## Bulk modulus, minimum optical phonon frequency and shear modulus of crystals that contain tin, calculated values

I calculated the bulk modulus, minimum optical phonon frequency and shear modulus of 10 crystals that contain tin with PBEsol in GPAW. The results are in the table. For completeness: the mean atomic mass is derived from the formula alone.

```
crystal,structure,mean atomic mass (u),bulk modulus (GPa),min. optical phonon at Γ (cm⁻¹),shear modulus (GPa)
BaSn2,P-3m1,124.92,36.2,89.74,19.4
InAuSn2,P4/mmm,137.30,60.4,42.53,10.5
SiSn,P6_3/mmc,73.40,62.0,38.21,37.2
LiCdAuSn,F-43m,108.76,74.4,90.46,10.9
Si9Sn,I-4,37.15,86.4,120.00,55.7
CrSnO4,Cmmm,39.12,210.8,121.56,96.0
Zn3SnSe2S2,Cmm2,67.11,49.6,38.91,19.0
GeSnSeS,P3m1,75.59,29.1,53.32,15.0
PtSn2,fluorite,144.17,108.0,130.61,26.9
Cr3Sn,Pm-3n,68.67,218.2,96.04,99.8
```

Cr3Sn has the highest shear modulus in the table (99.8 GPa). The lowest shear modulus belongs to InAuSn2 (10.5 GPa). Crystals with a higher bulk modulus mostly have a higher shear modulus as well, though not without exceptions. An exception is LiCdAuSn: its bulk modulus is higher than that of BaSn2 (74.4 GPa against 36.2 GPa), yet its shear modulus is lower (10.9 GPa against 19.4 GPa). The same kind of exception occurs for InAuSn2 and GeSnSeS. Although InAuSn2 has the higher bulk modulus of the two (60.4 GPa against 29.1 GPa), its shear modulus is lower: 10.5 GPa against 15.0 GPa.